We calculated the formation energy, density and volume per atom of 9 crystals of space group P-3m1 that contain oxygen with SevenNet-0+D3(BJ), using SevenNet. The results are summarized in the table.

| crystal | formation energy (eV/atom) | density (g/cm³) | volume per atom (Å³) |
|---|---|---|---|
| La2SeO2 | -3.2147 | 6.348 | 20.34 |
| K3NaSe2O8 | -1.5139 | 3.128 | 16.16 |
| BaSr2MgSn2O8 | -2.3695 | 5.369 | 15.51 |
| K3NaS2O8 | -2.0209 | 2.698 | 14.61 |
| BaSr2MgGe2O8 | -2.6082 | 5.147 | 14.06 |
| BaSr2MgSi2O8 | -3.1328 | 4.672 | 13.23 |
| BaLi2MgP2O8 | -2.6568 | 3.614 | 11.99 |
| LuYAl2O6 | -3.3930 | 5.964 | 11.52 |
| Hf2SnO6 | -2.9187 | 9.614 | 10.97 |

In most cases, a crystal whose density is higher has a lower formation energy. The trend does not hold for BaSr2MgSn2O8 and BaSr2MgSi2O8. Although BaSr2MgSn2O8 has a higher density (5.369 g/cm³ versus 4.672 g/cm³), its formation energy is higher, at -2.3695 eV/atom compared with -3.1328 eV/atom. The highest formation energy in the table belongs to K3NaSe2O8, at -1.5139 eV/atom, and the lowest to LuYAl2O6, at -3.3930 eV/atom.